The table lists the formation energy, longitudinal speed of sound and density of 11 crystals with the cubic perovskite structure that contain oxygen, calculated with r2SCAN in VASP.

| crystal | formation energy (eV/atom) | longitudinal speed of sound (km/s) | density (g/cm³) |
|---|---|---|---|
| NbPbO3 | -2.22 | 5.4 | 8.649 |
| LuCuO3 | -1.97 | 6.1 | 9.186 |
| BaTaO3 | -3.14 | 6.1 | 8.852 |
| BaCrO3 | -2.58 | 6.7 | 6.539 |
| BaMoO3 | -2.66 | 6.7 | 7.085 |
| BaGeO3 | -2.36 | 6.8 | 7.108 |
| SrZrO3 | -3.60 | 7.5 | 5.269 |
| BaSiO3 | -2.77 | 7.7 | 6.504 |
| NaSbO3 | -1.72 | 8.0 | 5.389 |
| SrSiO3 | -3.02 | 9.0 | 5.534 |
| CaSiO3 | -3.12 | 10.6 | 4.222 |

Highest value of longitudinal speed of sound: CaSiO3, 10.6 km/s. Lowest value: NbPbO3, 5.4 km/s. Crystals with a higher density mostly have a lower longitudinal speed of sound. Compare SrSiO3 with SrZrO3: the density is 5.534 g/cm³ and 5.269 g/cm³, so SrSiO3 has the higher density. The longitudinal speed of sound of SrSiO3 (9.0 km/s) is nevertheless higher than that of SrZrO3 (7.5 km/s). Averaged over the 3 crystals that contain silicon, the longitudinal speed of sound is 9.1 km/s. Averaged over the others, it is 6.7 km/s. The values CaSiO3 10.6 km/s, SrSiO3 9.0 km/s, BaSiO3 7.7 km/s show the longitudinal speed of sound falling at every step down the group.